Crystals that contain lithium: density and elastic constant C12

Below are 16 crystals that contain lithium with their density and elastic constant C12, all computed at the PET-OMat-S level using UPET 0.3.1.

```
crystal        structure  density (g/cm³)  C12 (GPa)
NaLi7              Im-3m             0.67       11.6
Na5Li3             Im-3m             0.92        8.6
Li6Si2B            P-62m             1.53       21.2
Li3Mn             P4/mmm             1.89       -7.4
Li4SeS              R-3m             2.30       20.2
NaLiSe      half-Heusler             2.65       16.1
LiYS2               R-3m             3.25       31.6
Li2CrCoP2          P-4m2             3.73       25.1
CsLiCoF4          P4/mmm             3.80       31.2
BaCaLi2As2         P-3m1             3.94       19.0
Li2VTe2            P-4m2             3.98       18.9
LiAgB2C2           P-3m1             5.00      101.3
Li3Hg              Fm-3m             5.29       23.8
LiCu2             I4/mmm             6.11       85.7
NaLiHfWO6             R3             6.84       38.9
Li2Pt           P6_3/mmc             8.42       51.6
```

As the elastic constant C12 rises, the density mostly rises too, though not in every case. Despite an elastic constant C12 of 31.6 GPa, higher than the 18.9 GPa of Li2VTe2, LiYS2 has a density of 3.25 g/cm³, which is lower than the 3.98 g/cm³ of Li2VTe2. Here too the tendency fails, for Li6Si2B and NaLiSe. Li6Si2B has the higher elastic constant C12 (21.2 GPa against 16.1 GPa), and still its density is lower (1.53 g/cm³ against 2.65 g/cm³ for NaLiSe). The highest density in the table belongs to Li2Pt (8.42 g/cm³), the lowest to NaLi7 (0.67 g/cm³). Whether every one of these crystals can actually be made is not settled by such calculations. Some of them exist only on paper.